### Table of gap between filled and empty levels and maximum atomic spin moment for point defects in crystals that contain magnesium

Listed below are 9 point defects in crystals that contain magnesium together with their gap between filled and empty levels and maximum atomic spin moment. All values were calculated with PBE0@PBE using GPAW. The crystal structures had been relaxed with PBEsol before these calculations.

```
crystal       crystal structure                                      defect  gap between filled and empty levels (eV)  max. spin moment of an atom (μB)
Mg2ZnO3                    C2/m                  Au-doped, cell of 36 atoms                                     2.520                              0.47
MgZnSiO4             I2_12_12_1                Si vacancy, cell of 27 atoms                                     2.751                              0.46
Mg3Zn2O5                   C2/m                  Ag-doped, cell of 30 atoms                                     2.154                              0.40
Mg4AsCl5                  P-62m                  Te-doped, cell of 30 atoms                                     2.249                              0.34
BaLi2MgAsPO8                 P3                                    16.7% Hg                                     1.748                              0.32
MgSO4                      Pnma                                     3.12% N                                     3.617                              0.27
Mg3H2Cl4                 I4/mmm  Mg vacancy (6-fold site), cell of 35 atoms                                     3.859                              0.24
MgSiN2                   Pna2_1                   C-doped, cell of 32 atoms                                     2.292                              0.19
MgSiAs2                   I-42d         Si-on-As antisite, cell of 32 atoms                                     1.218                              0.17
```

Among the listed crystals, the gap between filled and empty levels is largest for the Mg vacancy in Mg3H2Cl4, at 3.859 eV, and smallest for the Si-on-As antisite in MgSiAs2, at 1.218 eV. In this table, maximum atomic spin moment and gap between filled and empty levels do not appear to be related in any clear way. The mean gap between filled and empty levels is 1.738 eV for the 3 crystals that contain arsenic and 2.865 eV for all others.